Calculated values of maximum shift of a host atom and outward shift of the neighbours for point defects in crystals that contain sulfur

This table gives the maximum shift of a host atom and outward shift of the neighbours of 15 point defects in crystals that contain sulfur. All values were calculated with Stillinger-Weber using LAMMPS 22 Jul 2025.

```
crystal,crystal structure,defect,max. shift of a host atom (Å),mean outward shift of neighbours (Å)
Cd4HgS5,R3m,"Hg-on-Cd antisite (site 4 of 4), cell of 30 atoms",0.0,0.01
CdHgS2,Cm,"Hg vacancy (site 2 of 3), cell of 35 atoms",0.0,0.00
Cd3SeS2,P31m,"S vacancy (site 2 of 2), cell of 35 atoms",0.0,-0.01
Hg2SeS,P-4m2,"Se vacancy, cell of 31 atoms",0.0,-0.03
Cd6Se5S,P3m1,"S-on-Se antisite (site 3 of 5), cell of 36 atoms",0.1,-0.06
Zn3Cd3TeS5,P3m1,"Zn-on-Cd antisite (site 3 of 3), cell of 36 atoms",0.1,-0.12
Cd5HgTe3S3,Pm,"Te vacancy (site 2 of 3), cell of 23 atoms",0.1,-0.06
Cd6Te2Se3S,P3m1,"Se-on-Cd antisite (site 1 of 6), cell of 36 atoms",0.1,0.07
Zn6TeSe3S2,Pm,"Zn vacancy (site 1 of 6), cell of 23 atoms",0.1,-0.03
Hg4TeS3,P-43m,"Hg vacancy, cell of 31 atoms",0.2,0.00
Zn2Hg2Te3S,Pm,"S-on-Te antisite (site 2 of 3), cell of 32 atoms",0.2,-0.19
Hg3TeS2,P3m1,"S-on-Te antisite, cell of 24 atoms",0.2,-0.18
ZnCd2Hg2S5,Cm,"Cd vacancy (site 1 of 2), cell of 49 atoms",0.5,-0.32
ZnCdHgS3,P3m1,"Hg vacancy (site 2 of 2), cell of 35 atoms",0.5,-0.50
Cd8Te6SeS,Pmm2,"Cd vacancy (next to 1 Se and 3 Te), cell of 31 atoms",0.5,-0.37
```

Of the crystals in the table, the Se-on-Cd antisite in Cd6Te2Se3S has the largest outward shift of the neighbours (0.07 Å) and the Hg vacancy in ZnCdHgS3 the smallest (−0.50 Å). Crystals with a larger maximum shift of a host atom tend to have a smaller outward shift of the neighbours, although the trend is not without exceptions.

For the Se-on-Cd antisite in Cd6Te2Se3S and the Se vacancy in Hg2SeS, the trend is reversed: the Se-on-Cd antisite in Cd6Te2Se3S has the larger maximum shift of a host atom of the two (0.1 Å and 0.0 Å), but the outward shift of the neighbours of the Se-on-Cd antisite in Cd6Te2Se3S (0.07 Å) is larger than that of the Se vacancy in Hg2SeS (−0.03 Å). The 5 crystals that contain zinc have a mean outward shift of the neighbours of −0.23 Å, compared with −0.06 Å for the others.